**Crystals that contain gold and their computed densities of states near the Fermi level**

Using Quantum ESPRESSO with PBEsol, the densities of states near the Fermi level were calculated for 20 crystals that contain gold, and the table below presents them side by side. Before these calculations, the crystal structures had been relaxed with a different method, namely PBE. Unlike the other columns, the mean atomic mass is not computed from the calculations. It is fixed by the formula alone.

```
crystal	DOS within 0.2 eV of the Fermi level (states/eV per atom)	mean atomic mass (u)
Li3AuCl4 (I4/mmm)	0.087	44.95
Cs2AuPtO6 (Fm-3m)	1.222	75.39
Cs2AuF4 (I4/mmm)	0.404	76.97
CoAuSi2 (Pmn2_1)	0.374	78.02
V2CuAuSe4 (P-6m2)	0.512	84.79
Mg2InAu (Pmm2)	0.328	90.10
Cu3Au (Cu3Au type)	0.274	96.90
CuAuSn8 (C222)	0.447	121.02
AuPd3 (Cu3Au type)	1.347	129.06
Ag3Au (Cu3Au type)	0.276	130.15
GaAu (Pnma)	0.268	133.35
Ag2Au (CdI2 type)	0.278	137.57
Au6Si2B (P-62m)	0.280	138.76
Ag3Au3Sn2 (R3m)	0.217	143.99
AgAu3Sn4 (P2/m)	0.367	146.70
HfGaAu (P-6m2)	0.503	148.39
VAu4 (I4/m)	1.005	167.76
MnAu4 (I4/m)	0.326	168.56
InAu2 (P6_3/mmc)	0.286	169.59
Au6GeSn (Pmm2)	0.287	171.64
```

Of all the crystals in the table, AuPd3 has the highest density of states near the Fermi level, at 1.347 states/eV per atom, whereas Li3AuCl4 has the lowest density of states near the Fermi level, at 0.087 states/eV per atom. Comparing the density of states near the Fermi level with the mean atomic mass across the table, we find no consistent pattern connecting them. A close similarity in density of states near the Fermi level does not guarantee one in mean atomic mass. CoAuSi2 (0.374 states/eV per atom) and AgAu3Sn4 (0.367 states/eV per atom) are a case in point, with a mean atomic mass of 78.02 u and 146.70 u.